## Computed minimum direct gap and ionisation energy in films that contain zinc

For 9 films that contain zinc, the minimum direct gap and ionisation energy were calculated with PBEsol in the unnamed code, and the results are collected in the table.

| crystal | crystal structure | film | minimum direct gap (eV) | ionisation energy (eV) |
|---|---|---|---|---|
| SrZnCdAs2(11-20) | P3m1 | 4.3 Å | 1.079 | 4.34 |
| MgZnO2(010) | C2/m | 7.5 Å | 0.906 | 4.80 |
| Zn7Al7P5S7N2(11-20) | – | 13 Å, N at the surface | 1.708 | 5.40 |
| MgZn4O5(100) | I-4 | 10.8 Å | 1.157 | 5.98 |
| Zn5Te2Se2S(11-20) | R3m | 8.1 Å | 1.826 | 5.46 |
| Mg2Zn3S5(11-20) | R3m | 5.8 Å | 2.807 | 6.10 |
| Mg2Zn2SeS3(11-20) | P3m1 | 3.9 Å | 3.042 | 6.26 |
| Mg2Zn2CdTe5(010) | Imm2 | 4.4 Å | 2.137 | 5.56 |
| Mg2Zn3CdO6(10-10) | P31m | 14.9 Å | 1.425 | 5.74 |

Crystals with a higher ionisation energy tend to have a larger minimum direct gap as well. MgZn4O5(100) and Zn5Te2Se2S(11-20) go against this tendency. The ionisation energy of MgZn4O5(100) is higher (5.98 eV against 5.46 eV), while its minimum direct gap is smaller: 1.157 eV against 1.826 eV.

The largest minimum direct gap in the table belongs to Mg2Zn2SeS3(11-20) (3.042 eV), the smallest to MgZnO2(010) (0.906 eV). The 4 crystals that contain sulfur have a mean minimum direct gap of 2.346 eV, compared with 1.341 eV for the others.